The following table contains calculated lattice parameter a and density for 6 crystals of space group P-43m that contain phosphorus. The calculations used rSCAN as implemented in VASP 6.6.1.

| crystal | a (Å) | density (g/cm³) |
|---|---|---|
| LiPF4 | 4.2809 | 2.4 |
| Al3GaP4 | 5.4631 | 2.8 |
| In3BP4 | 5.5571 | 4.6 |
| InB3P4 | 4.9120 | 3.8 |
| GaB3P4 | 4.7747 | 3.4 |
| GaIn3P4 | 5.7890 | 4.6 |

Crystals with a higher density generally have a larger lattice parameter a as well. Although InB3P4 has a higher density than Al3GaP4 (3.8 g/cm³ and 2.8 g/cm³), its lattice parameter a of 4.9120 Å is smaller than the 5.4631 Å of Al3GaP4. Among the crystals, the 3 that contain indium average 4.3 g/cm³ in density, against 2.9 g/cm³ for the remainder.